### Crystals of space group Cmmm: volume per atom and formation energy

Using SIESTA with LDA, the volume per atom and formation energy were calculated for 15 crystals of space group Cmmm. The table below shows what came out. We should keep in mind that the mean atomic mass is not a calculated result. It is simply read off from the formula.

| crystal | volume per atom (Å³) | formation energy (eV/atom) | mean atomic mass (u) |
|---|---|---|---|
| TiNbSi2 | 14.653 | -0.5034 | 49 |
| TaW | 16.110 | -0.0815 | 182 |
| HfW2N | 14.045 | -0.6407 | 140 |
| TiNbAl6 | 15.220 | -0.4306 | 38 |
| NbCrSe4 | 21.308 | -0.4747 | 77 |
| HfMo2N | 13.951 | -0.7652 | 96 |
| ZrInCdNi2 | 16.130 | -0.2218 | 87 |
| Pd2PbO3 | 14.093 | -0.7114 | 78 |
| TaVO4 | 10.545 | -3.0974 | 49 |
| Hf3TiO8 | 10.009 | -3.7935 | 59 |
| TiSnSe4 | 24.341 | -0.5589 | 80 |
| Ta2O5 | 13.414 | -3.3237 | 63 |
| VFeO4 | 8.874 | -2.3042 | 28 |
| GeSnSe2O2 | 17.232 | -0.7648 | 64 |
| VInO4 | 11.027 | -2.2598 | 38 |

The volume per atom and the formation energy tend to go together here. In most cases, a crystal whose volume per atom is larger also has a formation energy that is higher, although there can be exceptions. One exception is given by TiSnSe4 and TaW, with values of volume per atom of 24.341 Å³ and 16.110 Å³ and values of formation energy of -0.5589 eV/atom and -0.0815 eV/atom. Here the crystal with the larger volume per atom, TiSnSe4, has the lower formation energy. The crystal with the largest volume per atom is TiSnSe4 (24.341 Å³), and the one with the smallest volume per atom is VFeO4 (8.874 Å³). It helps to compare groups. Among the 3 crystals that contain selenium, the volume per atom averages 20.960 Å³, whereas the remaining crystals average 13.173 Å³.